## Films with (11-20) faces compared by mean nearest-neighbour distance and band gap

The table lists mean nearest-neighbour distance and band gap for 20 films with (11-20) faces, all computed with PBEsol in VASP 6.6.1.

```
crystal              crystal structure                     film  mean nearest-neighbour distance (Å)  band gap (eV)
Zn2SeS(11-20)                     P3m1                    7.8 Å                                 2.30           2.43
MgZnTe2(11-20)                    P3m1                    8.8 Å                                 2.63           2.24
Li2Ga2SeS3(11-20)                    –   8 Å, Se at the surface                                 2.26           1.94
ZnCd3Se2S2(11-20)                  R3m                    6.2 Å                                 2.45           1.73
InAlSb2(11-20)                    P3m1                    4.5 Å                                 2.67           1.42
AlInSbP(11-20)                    P3m1                    6.4 Å                                 2.46           0.71
GaInSb2(11-20)                     R3m                    8.9 Å                                 2.69           0.62
SiC3(11-20)                        R3m                    4.2 Å                                 1.55           0.49
CaZn2Sb2(11-20)                  P-3m1                    6.6 Å                                 2.74           0.39
TiAlN2(11-20)                     P3m1                    6.3 Å                                 1.86           0.39
GaInCu2O4(11-20)                 P-3m1                    4.7 Å                                 1.86           0.34
Re(11-20)                          hcp                   12.4 Å                                 2.61           0.00
Al2CS(11-20)                       R3m                   10.2 Å                                 1.97           0.00
CrAgTe2(11-20)                   P-3m1                    8.3 Å                                 2.67           0.00
ZrWC2(11-20)                     P-6m2                    7.6 Å                                 2.11           0.00
CoRh(11-20)                    WC type                    6.5 Å                                 2.45           0.00
Ti3WC4(11-20)                     R-3m                    6.1 Å                                 2.03           0.00
Lu(11-20)                          hcp                    5.2 Å                                 3.22           0.00
NbB2(11-20)                     P6/mmm                    9.3 Å                                 1.98           0.00
Sr5Zn2Si5Ge3(11-20)                  –  11 Å, Zn at the surface                                 2.68           0.00
```

The largest mean nearest-neighbour distance belongs to Lu(11-20) (3.22 Å) and the smallest to SiC3(11-20) (1.55 Å). The mean nearest-neighbour distance says little about the band gap here. Similar mean nearest-neighbour distance does not mean similar band gap: MgZnTe2(11-20) and Re(11-20) have 2.63 Å and 2.61 Å, but 2.24 eV and 0.00 eV.